# Crystals of three elements and their calculated density, mean nearest-neighbour distance and formation energy

Listed below are the density, mean nearest-neighbour distance and formation energy of 11 crystals of three elements. The numbers come from calculations with MACE-MPA-0+D3(BJ) as the method and MACE 0.3.16 as the code. The column of mean atomic mass comes from the formula, not from the calculations.

```
crystal           density (g/cm³)  mean nearest-neighbour distance (Å)  formation energy (eV/atom)  mean atomic mass (u)
TiSi3O8 (P-3m1)               1.9                               1.6509                      −2.941                 21.68
YPO4 (I4_1/amd)               4.2                               1.6791                      −3.274                 30.65
TiGeO4 (P-42_1m)              5.1                               1.9121                      −2.525                 30.75
MgGa2O4 (spinel)              5.1                               1.9840                      −2.370                 32.54
Na3GaO3 (C2/m)                3.3                               2.0285                      −1.833                 26.67
ZnHgO2 (P3m1)                 8.4                               2.0634                      −0.911                 74.49
Sr2SnO4 (I4/mmm)              5.7                               2.1515                      −2.656                 51.14
Y2InN3 (C2/c)                 6.7                               2.3845                      −1.209                 55.78
GaInP2 (Pmn2_1)               4.5                               2.4088                      −0.266                 61.62
CdHg3I8 (Pmm2)                5.9                               2.8334                      −0.668                144.12
Ba2Cl2O (Cmmm)                4.2                               2.8443                      −2.673                 72.31
```

The mean atomic mass and the mean nearest-neighbour distance move mostly in the same direction: a higher mean atomic mass usually goes with a larger mean nearest-neighbour distance. The tendency does not hold for TiGeO4 compared with Na3GaO3. With 30.75 u its mean atomic mass is higher than the 26.67 u of Na3GaO3, while its mean nearest-neighbour distance of 1.9121 Å is smaller than 2.0285 Å. In the mean nearest-neighbour distance column, the top value is found for Ba2Cl2O and the bottom value for TiSi3O8, 2.8443 Å and 1.6509 Å respectively.